Calculated density, volume per atom, band gap and formation energy of crystals of three elements

This table contains 8 crystals of three elements and their density, volume per atom, band gap and formation energy, each calculated with SCAN in VASP 6.6.1.

```
crystal   structure  density (g/cm³)  volume per atom (Å³)  band gap (eV)  formation energy (eV/atom)
TiPbO4         Cmmm            7.270                12.146            1.2                       −2.13
Ca4Te3S       Pm-3m            3.950                30.222            2.1                       −1.91
BaTiS3         Amm2            4.107                22.753            0.3                       −1.90
Ca2PI          P3m1            3.012                32.812            2.4                       −1.61
Nb5VN6          P-6            7.514                11.041            0.0                       −1.31
Al2PbTe4       I422            5.639                32.458            1.1                       −0.44
MgSnN2          R3m            5.060                14.031            0.0                       −0.39
AlWSe4         Cmmm            6.561                22.217            0.0                       −0.30
```

Where the formation energy is higher, the band gap is usually smaller. The tendency does not hold for Ca2PI and TiPbO4. The formation energy of Ca2PI is higher, −1.61 eV/atom against −2.13 eV/atom, but its band gap, 2.4 eV, is larger than that of TiPbO4, 1.2 eV. Although Ca4Te3S and BaTiS3 differ little in formation energy, with −1.91 eV/atom and −1.90 eV/atom, the band gap is 2.1 eV for Ca4Te3S and 0.3 eV for BaTiS3.